Formation energy and minimum optical phonon frequency for a set of crystals that contain bismuth

For 8 crystals that contain bismuth, the formation energy and minimum optical phonon frequency were calculated with PET-MAD-S 1.6 in UPET 0.3.1, and the results are collected in the table.

```
crystal             formation energy (eV/atom)  min. optical phonon at Γ (cm⁻¹)
WMoBiP3 (Cm)                             -0.10                             97.2
Na6BiP (P-6m2)                           -0.46                             53.5
BaSrBi (I4/mmm)                          -0.95                             47.5
AuPdSn6Bi2 (P2)                          -0.03                             32.5
Cs2BiSbTe4 (C2/m)                        -0.69                             30.8
AlIn2Bi3 (P3m1)                          -0.05                             27.6
Cs2CuBiI6 (P4/mmm)                       -1.04                            -85.6
Ge2BiSbTe5 (Cm)                          -0.08                            -89.0
```

Among these crystals, the formation energy is highest for AuPdSn6Bi2 and lowest for Cs2CuBiI6, at -0.03 eV/atom and -1.04 eV/atom respectively. The minimum optical phonon frequency does not follow the formation energy in any clear way for these crystals. A negative entry in the phonon table should be read as an imaginary frequency. Such a frequency means that this form of the structure is not stable.